For this entry we calculated the density of states near the Fermi level and net spin moment per atom of 17 films with (110) faces that contain nickel, using PBE as implemented in FLEUR MaX-R8.1.

| crystal | crystal structure | film | DOS within 0.2 eV of the Fermi level (states/eV per atom) | net moment per atom (μB) |
|---|---|---|---|---|
| Al3Ni5W2(110) | – | 10 Å, W at the surface | 0.872 | 0.1 |
| NiAu(110) | P4/mmm | 10.4 Å | 1.400 | 0.2 |
| Ta5Fe4Ni6(110) | – | 11 Å, Fe at the surface | 0.900 | 0.4 |
| Al5Fe2Ni7(110) | – | 14 Å, Fe at the surface | 0.654 | 0.5 |
| NiPt(110) | P4/mmm | 11.5 Å | 1.520 | 0.6 |
| Ni(110) | fcc | 11.2 Å | 1.813 | 0.7 |
| BeFeNi2(110) | P4/mmm | 5.4 Å | 0.732 | 0.9 |
| ZnFeNi2(110) | – | 8 Å, Fe at the surface | 0.694 | 1.0 |
| MnNi2Ge(110) | Heusler | 8.2 Å | 0.667 | 1.1 |
| MnZnNi2(110) | – | 8 Å, Mn at the surface | 0.592 | 1.1 |
| Fe3Ni5Cu2(110) | – | 9 Å, Cu at the surface | 0.845 | 1.2 |
| FeNi2(110) | I4/mmm | 8.9 Å | 0.940 | 1.4 |
| Fe3Ni5Ru2(110) | – | 9 Å, Ru at the surface | 1.071 | 1.5 |
| Fe2NiCu(110) | P4/mmm | 7.1 Å | 0.816 | 1.6 |
| FeNi(110) | – | 9 Å, Fe at the surface | 0.923 | 1.7 |
| Mn2Fe3Ni5(110) | – | 9 Å, Mn at the surface | 0.878 | 1.9 |
| Mn2NiAu(110) | P4/mmm | 4.2 Å | 0.562 | 2.3 |

No crystal in the table has a density of states near the Fermi level above that of Ni(110) (1.813 states/eV per atom) or below that of Mn2NiAu(110) (0.562 states/eV per atom). Plotting the net spin moment per atom against the density of states near the Fermi level for this set gives no clear pattern. Although Al3Ni5W2(110) and Mn2Fe3Ni5(110) are close in density of states near the Fermi level (0.872 states/eV per atom and 0.878 states/eV per atom), they are well apart in net spin moment per atom (0.1 μB and 1.9 μB).